I used the unnamed code with r2SCAN to calculate the density, mean nearest-neighbour distance and minimum direct gap of the 18 crystals that contain fluorine in this table. I did not calculate the mean atomic mass. It is fixed by the formula of each crystal.

| crystal | mean atomic mass (u) | density (g/cm³) | mean nearest-neighbour distance (Å) | minimum direct gap (eV) |
|---|---|---|---|---|
| BaAgSeF (P4/nmm) | 85.79 | 6.336 | 2.7120 | 1.75 |
| In2Pb3O5F2 (I4/mmm) | 80.77 | 8.518 | 2.2672 | 2.62 |
| CsF (rock salt) | 75.95 | 4.643 | 3.0060 | 6.23 |
| Sn2Pb2N3F3 (Pmmm) | 75.08 | 8.515 | 2.2460 | 0.36 |
| CaMgBiF (P4/nmm) | 73.09 | 5.423 | 2.6682 | 1.24 |
| Cs2PtCl3F3 (Fmm2) | 69.36 | 4.393 | 2.3983 | 2.36 |
| ZrHfGa2P4F2 (Imm2) | 57.11 | 4.968 | 2.3340 | 0.18 |
| Sr2NF (Fd-3m) | 52.06 | 4.588 | 2.6170 | 1.76 |
| Zr3PbO4F6 (Fm-3m) | 47.06 | 6.673 | 2.1876 | 3.92 |
| KCdF3 (cubic perovskite) | 41.70 | 4.104 | 2.3745 | 5.69 |
| YInF6 (P4/mmm) | 39.71 | 3.441 | 2.0991 | 5.84 |
| BaMgF4 (Cmc2_1) | 39.60 | 4.542 | 2.0773 | 8.03 |
| KCdCO3F (P-6m2) | 32.93 | 3.929 | 1.7572 | 2.68 |
| RbKAs2F12 (P-1) | 31.40 | 3.609 | 1.8866 | 6.58 |
| K2GeF6 (P-3m1) | 29.42 | 3.497 | 2.0321 | 7.29 |
| Ca4ClF7 (Pm) | 27.40 | 2.973 | 2.2921 | 6.65 |
| RbBe2BO3F2 (R32) | 22.26 | 2.957 | 1.6024 | 6.77 |
| NaBF4 (Cmcm) | 18.30 | 2.618 | 1.5479 | 9.38 |

Sorting by mean atomic mass roughly reverses the order by minimum direct gap, since higher mean atomic masses tend to come with smaller minimum direct gaps. I note In2Pb3O5F2 against ZrHfGa2P4F2 as an exception: the mean atomic mass is 80.77 u vs. 57.11 u, so the mean atomic mass of In2Pb3O5F2 is higher, while its minimum direct gap, 2.62 eV, is larger than the 0.18 eV I get for ZrHfGa2P4F2. Of all entries, NaBF4 comes out with the largest minimum direct gap (9.38 eV). The smallest minimum direct gap is that of ZrHfGa2P4F2, at 0.18 eV.